Table of density and volume per atom for crystals of space group Cm

For 9 crystals of space group Cm I computed the density and volume per atom with LDA. The calculations were carried out in CP2K, and the table summarizes the results. I obtained the mean atomic mass from the chemical formula alone, not from the calculations.

```
crystal        density (g/cm³)  mean atomic mass (u)  volume per atom (Å³)
Si7Ge4Sn                 3.953                 50.49                 21.21
MgCd3Te4                 5.407                108.99                 33.47
Mg2CdHg2Te3S2            5.752                100.91                 29.13
Zr2Se3S                  5.400                 75.24                 23.14
Si7SnC8                  4.004                 25.71                 10.66
Mg2ZnCd2HgO6             6.429                 52.95                 13.68
Al5CoCu                  4.460                 36.77                 13.69
Bi3SbTe4S2               7.372                132.32                 29.80
MgCdS2                   3.565                 50.21                 23.39
```

In this set, the volume per atom is largest for MgCd3Te4 and smallest for Si7SnC8, at 33.47 Å³ and 10.66 Å³ respectively. As a rule, though not without exception, a crystal with a higher mean atomic mass also has a larger volume per atom here. The trend breaks down for Mg2ZnCd2HgO6 relative to MgCdS2. Its mean atomic mass is higher, at 52.95 u against 50.21 u, but its volume per atom is smaller, at 13.68 Å³ against 23.39 Å³. Splitting the table, the 3 crystals that contain tellurium average 30.80 Å³ in volume per atom, while the others average 17.63 Å³.